Elastic constants C12 across crystals of space group P3m1

This brief covers 15 crystals of space group P3m1. The elastic constants C12 in the table come from my PBE calculations in VASP 6.6.1. The mean atomic mass needs no calculation. It is fixed by the formula.

```
crystal     mean atomic mass (u)  C12 (GPa)
Pb3TeSeS                     143       24.1
AlGaSbAs                      73       35.2
AlWN2                         60      150.0
ZnCd2HgSe4                   101       36.9
HgCdTe2                      142       28.4
Zn2HgTe2S                    103       30.8
SiGe3Sn2                      81       30.6
Si5C                          25       51.0
InCuTe2                      108       32.8
InBSbP                        70       37.3
SiC                           20       98.3
MgZn2CdTe4                    97       28.1
Si4SnC5                       29       89.8
MgHgO2                        64       66.0
ZnCd2Se3                      88       34.7
```

AlWN2 has the highest elastic constant C12 here (150.0 GPa), while Pb3TeSeS has the lowest (24.1 GPa). As a rule, the mean atomic mass is lower where the elastic constant C12 is higher, with some exceptions.

Compare ZnCd2HgSe4 with SiGe3Sn2: ZnCd2HgSe4 has the higher elastic constant C12 (36.9 GPa versus 30.6 GPa), but a mean atomic mass (101 u) that is higher than that of SiGe3Sn2 (81 u). The tendency also fails for InCuTe2 and MgZn2CdTe4. I get 32.8 GPa and 28.1 GPa for the elastic constant C12, so InCuTe2 has the higher elastic constant C12, but I get 108 u and 97 u for the mean atomic mass, so its mean atomic mass is higher. The crystals that contain carbon, 3 in number, average 79.7 GPa in elastic constant C12, while the rest average 44.6 GPa.